For 11 crystals of three elements, the density and volume per atom were computed with MACE 0.3.16 using MACE-MPA-0. The values are collected in the table below. The column for mean atomic mass stands apart from the others, being derived from the formula rather than calculated.

```
crystal            mean atomic mass (u)  density (g/cm³)  volume per atom (Å³)
CoNi2Pt3 (P4/mmm)                   127             15.7                  13.5
InSbTe3 (Immm)                      124              6.3                  32.5
GeSnSb2 (R3m)                       109              5.5                  32.7
Hf2CN (C2/m)                         96             13.1                  12.1
In3Ni3Sb2 (Pmm2)                     96              7.5                  21.1
InAg3O2 (Cmme)                       78              6.7                  19.4
TiAlRh2 (P4/mmm)                     70              8.2                  14.2
LaTaO4 (P-4m2)                       64              8.4                  12.6
Ga3InP4 (R3m)                        56              4.2                  22.3
KNaSe (Pnma)                         47              2.7                  28.6
WSiO5 (I4mm)                         42              4.5                  15.3
```

Of the crystals listed, GeSnSb2 has the largest volume per atom, at 32.7 Å³, and Hf2CN the smallest, at 12.1 Å³. Where the density is higher, the volume per atom is usually smaller. A comparison of InSbTe3 with Ga3InP4 runs the other way. With 6.3 g/cm³ against 4.2 g/cm³, the density of InSbTe3 is higher, while its volume per atom, 32.5 Å³ against 22.3 Å³, is larger. A larger volume per atom would by itself make InSbTe3 less dense than Ga3InP4. The mean atomic mass, however, is 124 u for InSbTe3 and only 56 u for Ga3InP4, and because density is mass over volume per atom, the heavier atoms give InSbTe3 the higher density. Splitting the table, one finds a mean volume per atom of 28.8 Å³ among the 3 crystals that contain antimony and of 17.2 Å³ among the others.